Below are calculated values of the formation energy, Fermi velocity and density of states near the Fermi level for 14 crystals of space group P4mm, obtained with PBEsol in GPAW. Some of these crystals exist only on paper, and calculations like these do not show which of them can be made.

\begin{tabular}{lrrr}
\hline
crystal & formation energy (eV/atom) & mean Fermi velocity (×10⁵ m/s) & DOS within 0.2 eV of the Fermi level (states/eV per atom) \\
\hline
AlGaNiPd & -0.6452 & 8.01 & 0.4 \\
Al2CoAg & -0.1261 & 4.46 & 0.4 \\
PtRuSiGe & -0.3859 & 3.10 & 0.6 \\
TiMoGe2 & -0.3678 & 5.10 & 0.5 \\
TiCuIrW & -0.0801 & 2.23 & 0.8 \\
ZnInCdNi & 0.0215 & 7.52 & 0.3 \\
IrRuGePb & 0.1505 & 4.01 & 0.6 \\
TaNbW2 & -0.0662 & 7.21 & 0.6 \\
AlGaNiRu & -0.5424 & 5.26 & 0.4 \\
TiTaGe2 & -0.3696 & 5.27 & 0.6 \\
TiAlNiRu & -0.6581 & 3.69 & 0.4 \\
LiZnAl & 0.0109 & 9.15 & 0.4 \\
CoCu2Sn & 0.1301 & 3.93 & 0.6 \\
GaTlTeSe & -0.1051 & 6.48 & 0.4 \\
\hline
\end{tabular}

Across the table, the formation energy ranges from −0.6581 eV/atom for TiAlNiRu to 0.1505 eV/atom for IrRuGePb. We see no clear connection between the formation energy and the density of states near the Fermi level among these crystals.